Listed below are 8 films with (001) faces together with their surface energy and mean nearest-neighbour distance. Each value comes from a calculation with PET-OMAD-S in UPET.

| crystal | crystal structure | film | surface energy (J/m²) | mean nearest-neighbour distance (Å) |
|---|---|---|---|---|
| Ca2Sn(001) | Pnma | 19.2 Å | 1.0 | 3.1788 |
| Te(001) | Pm-3m | 12.8 Å | 0.1 | 3.0823 |
| YGe3(001) | Cmcm | 7.8 Å | 1.1 | 2.5850 |
| HfPdSi(001) | Pnma | 3.8 Å | 2.2 | 2.4774 |
| NbPS(001) | Immm | 11.9 Å | 1.4 | 2.4383 |
| WP(001) | Pnma | 9.3 Å | 2.4 | 2.4355 |
| TaC(001) | rock salt | 13.3 Å | 1.6 | 2.1648 |
| Ti2N(001) | I4_1/amd | 8.9 Å | 1.9 | 2.0393 |

At the upper end of the mean nearest-neighbour distance values is Ca2Sn(001), with 3.1788 Å. At the lower end is Ti2N(001), with 2.0393 Å. The surface energy and the mean nearest-neighbour distance mostly move in opposite directions. A crystal with a higher surface energy usually has a smaller mean nearest-neighbour distance.

Compare HfPdSi(001) and TaC(001): the surface energy is higher for HfPdSi(001) (2.2 J/m² as opposed to 1.6 J/m²), yet the mean nearest-neighbour distance of HfPdSi(001) is larger, at 2.4774 Å against 2.1648 Å. Another exception is WP(001) compared with Ti2N(001). The surface energy of WP(001) is higher, at 2.4 J/m² versus 1.9 J/m², but its mean nearest-neighbour distance (2.4355 Å) is larger than that of Ti2N(001) (2.0393 Å).